## Table of outward shift of the neighbours, maximum shift of a host atom and defect formation energy for point defects in crystals that contain oxygen

We calculated the outward shift of the neighbours, maximum shift of a host atom and defect formation energy of 10 point defects in crystals that contain oxygen with PBE in VASP. The table reports the results.

```
crystal    crystal structure                                                               defect  mean outward shift of neighbours (Å)  max. shift of a host atom (Å)  defect formation energy (eV)
Rh3IrO8                 C2/m                            O vacancy (site 3 of 3), cell of 23 atoms                                 -0.02                            0.1                         2.613
SrBe3O4                P-62c                            O vacancy (3-fold site), cell of 47 atoms                                 -0.01                            0.1                         6.926
Al2CuAgO4              P-6m2                                  Cu-on-Al antisite, cell of 32 atoms                                  0.08                            0.1                         6.476
ZnCdSn2O6                 R3                                  Zn-on-Cd antisite, cell of 40 atoms                                 -0.09                            0.1                        -0.298
Ga2O3                   C2/m                           Ga vacancy (4-fold site), cell of 29 atoms                                  0.07                            0.2                         8.990
ZrHf2TiO8              I-42m                            O vacancy (4-fold site), cell of 23 atoms                                 -0.13                            0.2                         5.541
Mg2SiGeO6                 Cm                           Mg vacancy (6-fold site), cell of 29 atoms                                  0.02                            0.2                         7.958
Ir3RuO8                 Cmmm                            O vacancy (site 1 of 3), cell of 23 atoms                                 -0.13                            0.2                         3.252
AlInO3                   R32                                  Al-on-In antisite, cell of 40 atoms                                 -0.18                            0.3                        -3.405
NbAlO4                  Cmmm  Al vacancy, +2% biaxial strain in the (001) plane, cell of 23 atoms                                  0.23                            0.3                        11.478
```

Where the outward shift of the neighbours is larger, the defect formation energy is usually higher too. The O vacancy in Rh3IrO8 and the O vacancy in ZrHf2TiO8 form an exception. The outward shift of the neighbours of the O vacancy in Rh3IrO8 (-0.02 Å) is larger than that of the O vacancy in ZrHf2TiO8 (-0.13 Å). Even so, the defect formation energy of the O vacancy in Rh3IrO8 (2.613 eV) is lower than that of the O vacancy in ZrHf2TiO8 (5.541 eV). The defect formation energy is highest for the Al vacancy in NbAlO4 (11.478 eV). It is lowest for the Al-on-In antisite in AlInO3 (-3.405 eV).